## Fermi velocity and density of states near the Fermi level of elemental crystals from calculation

Below are 11 elemental crystals. For each one, Elk calculations at the LDA level give the Fermi velocity and density of states near the Fermi level shown. You start from structures that were already relaxed with PBE.

```
crystal  structure  mean Fermi velocity (×10⁵ m/s)  DOS within 0.2 eV of the Fermi level (states/eV per atom)
Ga            Cmce                            7.34                                                        0.2
Ag             bcc                           13.62                                                        0.3
Ga             fcc                           14.81                                                        0.4
Al             bcc                           16.57                                                        0.4
W              bcc                            7.90                                                        0.5
Te          Pmc2_1                           11.08                                                        0.6
Fe             bcc                            3.92                                                        1.0
Ti             hcp                            2.43                                                        1.1
Mo             fcc                            5.42                                                        1.3
Nb             bcc                            5.54                                                        1.5
Ti             bcc                            2.99                                                        2.3
```

In general, a higher density of states near the Fermi level goes with a lower Fermi velocity in this table. Compare Ga (fcc) and Ga (Cmce): the density of states near the Fermi level is 0.4 states/eV per atom for Ga (fcc) and 0.2 states/eV per atom for Ga (Cmce), while the Fermi velocity is 14.81 ×10⁵ m/s and 7.34 ×10⁵ m/s. So Ga (fcc) has the higher density of states near the Fermi level but a higher Fermi velocity. The Fermi velocity ranges from 2.43 ×10⁵ m/s for Ti (hcp) up to 16.57 ×10⁵ m/s for Al.